Point defects in crystals that contain silver, with calculated distance to the site's neighbours and density of states near the Fermi level

The unnamed code was used to calculate the distance to the site's neighbours and density of states near the Fermi level of 12 point defects in crystals that contain silver with PBEsol, and the results were entered in the table.

| crystal | crystal structure | defect | mean distance to neighbours (Å) | DOS within 0.4 eV of the Fermi level (states/eV per atom) |
|---|---|---|---|---|
| Co3Ag3Sb2 | P4mm | 12.5% Sn | 2.888 | 0.89 |
| In4CuAg | I422 | Ni-doped, cell of 24 atoms | 2.795 | 0.38 |
| InAgSe2 | R-3m | 7.14% Bi | 2.949 | 0.36 |
| La3Ag4Sn4 | Immm | Ba-doped, cell of 33 atoms | 3.378 | 0.33 |
| InAg3 | Cu3Au type | Pb-doped, cell of 32 atoms | 3.040 | 0.29 |
| LiAg2Sn | Heusler | Hf-doped, cell of 32 atoms | 2.802 | 0.29 |
| Cu3Ag3Sn2 | Pm | 8.33% Ni | 2.779 | 0.29 |
| CuAg5Sn2 | Pm | 5% Au | 2.927 | 0.27 |
| BaMgAgGe2 | I-4m2 | As-doped, cell of 25 atoms | 2.739 | 0.26 |
| Cu5AgSn2 | Pmm2 | In-doped, cell of 32 atoms | 2.888 | 0.24 |
| Ba2Ag2BiP | P-6m2 | 25% Cs | 3.934 | 0.21 |
| Ag2HgSnTe2Se2 | Fmm2 | Cd-doped, cell of 32 atoms | 2.752 | 0.16 |

Of the crystals listed, Ba2Ag2BiP with 25% Cs had the largest distance to the site's neighbours, 3.934 Å, and As-doped BaMgAgGe2 had the smallest distance to the site's neighbours, 2.739 Å. Between the distance to the site's neighbours and the density of states near the Fermi level, the table revealed no consistent tendency. With a distance to the site's neighbours of 2.888 Å, Co3Ag3Sb2 with 12.5% Sn was close to CuAg5Sn2 with 5% Au (2.927 Å), but its density of states near the Fermi level of 0.89 states/eV per atom differed clearly from the 0.27 states/eV per atom of CuAg5Sn2 with 5% Au.